### Formation energy and mean nearest-neighbour distance of crystals of space group F-43m

The data set contains 14 crystals of space group F-43m. For each, the formation energy and mean nearest-neighbour distance were calculated with AM05, using Quantum ESPRESSO.

```
crystal   formation energy (eV/atom)  mean nearest-neighbour distance (Å)
Na2HgSn                      -0.2049                                 3.14
Ag2HgSn                       0.0952                                 2.96
Li2HgSn                      -0.3556                                 2.91
LiYRhSb                      -0.8386                                 2.84
LiScRhSb                     -0.8639                                 2.75
TiInFeCo                     -0.2048                                 2.58
TiAlFeCo                     -0.5953                                 2.48
TiGaFeCo                     -0.5288                                 2.48
HfSi5N8                      -1.0053                                 1.86
Si5GeN8                      -0.9224                                 1.84
ZrTiO4                       -3.0705                                 1.83
TiSnO4                       -2.1266                                 1.82
TiGeO4                       -2.2955                                 1.75
TiCO4                        -1.9870                                 1.45
```

In general, a larger mean nearest-neighbour distance is accompanied by a higher formation energy, with some exceptions. The tendency does not hold for ZrTiO4 and TiCO4. Although the mean nearest-neighbour distance of ZrTiO4 is larger (1.83 Å compared with 1.45 Å), its formation energy, -3.0705 eV/atom, is lower than that of TiCO4, -1.9870 eV/atom. HfSi5N8 and ZrTiO4 differ little in the mean nearest-neighbour distance, at 1.86 Å and 1.83 Å, but their formation energy, -1.0053 eV/atom and -3.0705 eV/atom, is distinctly different. The mean nearest-neighbour distance ranges from 1.45 Å for TiCO4 to 3.14 Å for Na2HgSn.